The minimum direct gap, formation energy and volume per atom of crystals that contain magnesium

For 11 crystals that contain magnesium, the table gives the minimum direct gap, formation energy and volume per atom. The values come from calculations with PBE, carried out in GPAW. The mean atomic mass is not a result of the calculations. It follows directly from the formula.

```
crystal    structure  minimum direct gap (eV)  formation energy (eV/atom)  mean atomic mass (u)  volume per atom (Å³)
K2MgF4        I4/mmm                    6.576                      -3.114                    25                  15.5
Mg2Ti3O8        C2/m                    2.645                      -2.910                    25                  11.1
MgZnF4      I4_1/amd                    4.350                      -2.750                    28                  10.6
Mg3NF3         Pm-3m                    3.665                      -2.531                    21                  10.9
K2MgCl4       I4/mmm                    5.012                      -1.966                    35                  28.1
MgZnIn4O8      F-43m                    1.529                      -1.679                    48                  13.2
MgCdPb2O6         R3                    0.426                      -1.260                    65                  13.5
Mg2PCl           R3m                    0.286                      -0.879                    29                  25.9
MgCd2Se3       I-4m2                    1.088                      -0.837                    81                  28.7
MgPb2SeS2       Imm2                    1.114                      -0.766                    97                  25.2
MgZnTe2          R3m                    1.277                      -0.655                    86                  31.9
```

The volume per atom is largest for MgZnTe2 (31.9 Å³). It is smallest for MgZnF4 (10.6 Å³). As a rule, a larger volume per atom goes with a higher formation energy, though the rule need not hold for every pair. K2MgF4 and Mg3NF3 form an exception. The volume per atom of K2MgF4 (15.5 Å³) is larger than that of Mg3NF3 (10.9 Å³). Even so, the formation energy of K2MgF4 (-3.114 eV/atom) is lower than that of Mg3NF3 (-2.531 eV/atom). A further exception appears when K2MgCl4 is compared with MgCdPb2O6. Here K2MgCl4 shows the larger volume per atom (28.1 Å³ against 13.5 Å³). Yet its formation energy of -1.966 eV/atom is lower than the -1.260 eV/atom found for MgCdPb2O6. A mean volume per atom of 12.3 Å³ holds for the 3 crystals that contain fluorine. The rest have a mean of 22.2 Å³.